# Calculated density and mean nearest-neighbour distance of crystals that contain hafnium

We calculate the density and mean nearest-neighbour distance of 6 crystals that contain hafnium. We use HISS and run the calculations in the unnamed plane-wave code. The table below shows the results. The mean atomic mass is not a calculated result. It follows from the formula alone.

<table>
<tr><th>crystal</th><th>structure</th><th>density (g/cm³)</th><th>mean nearest-neighbour distance (Å)</th><th>mean atomic mass (u)</th></tr>
<tr><td>HfTaCN</td><td>R3m</td><td>14.2</td><td>2.22</td><td>96.4</td></tr>
<tr><td>Hf3TaSiC</td><td>Aem2</td><td>13.2</td><td>2.52</td><td>126.1</td></tr>
<tr><td>ZrHfTiAlN</td><td>Pmma</td><td>7.5</td><td>2.31</td><td>71.7</td></tr>
<tr><td>HfMoSi</td><td>P-62m</td><td>10.3</td><td>2.61</td><td>100.8</td></tr>
<tr><td>HfTaSi</td><td>Fmmm</td><td>12.6</td><td>2.65</td><td>129.2</td></tr>
<tr><td>Hf6Ta</td><td>I4/mmm</td><td>13.3</td><td>3.12</td><td>178.8</td></tr>
</table>

The table shows a trend. The mean nearest-neighbour distance is usually larger in crystals whose mean atomic mass is higher. ZrHfTiAlN has a mean atomic mass of 71.7 u and a mean nearest-neighbour distance of 2.31 Å. HfTaCN has a higher mean atomic mass, 96.4 u. Its mean nearest-neighbour distance, 2.22 Å, is nonetheless smaller. This pair goes against the trend.